Calculated mean nearest-neighbour distance and Debye temperature of crystals of space group Cmc2_1

For 14 crystals of space group Cmc2_1, the mean nearest-neighbour distance and Debye temperature were obtained from PBEsol calculations carried out with GPAW, and the results are collected in the following table.

```
crystal,mean nearest-neighbour distance (Å),elastic Debye temperature (K)
Ti2N2O,1.84,411.86
Si2As2O,1.95,342.09
Si3Ge2C,2.07,565.13
Si2P2S,2.20,468.80
AlGa2As3,2.46,338.93
RbNaS3,2.49,216.02
RbKS3,2.53,214.13
Ag2SiTe3,2.58,178.10
Ag2GeTe3,2.64,166.86
CdHg2Se3,2.64,152.46
MnTe,2.65,144.34
Ag2SnTe3,2.73,153.52
Cs2Se3,2.85,125.47
Cs2Te3,3.21,125.75
```

The mean nearest-neighbour distance is largest for Cs2Te3, with 3.21 Å, and smallest for Ti2N2O, with 1.84 Å. A higher Debye temperature is usually accompanied by a smaller mean nearest-neighbour distance in this table.

Not every crystal fits. Si3Ge2C has a higher Debye temperature than Ti2N2O (565.13 K against 411.86 K), but a larger mean nearest-neighbour distance (2.07 Å against 1.84 Å). Replacing one element by its heavier congeners gives Ag2SiTe3 2.58 Å, Ag2GeTe3 2.64 Å, Ag2SnTe3 2.73 Å, and the mean nearest-neighbour distance increases each time.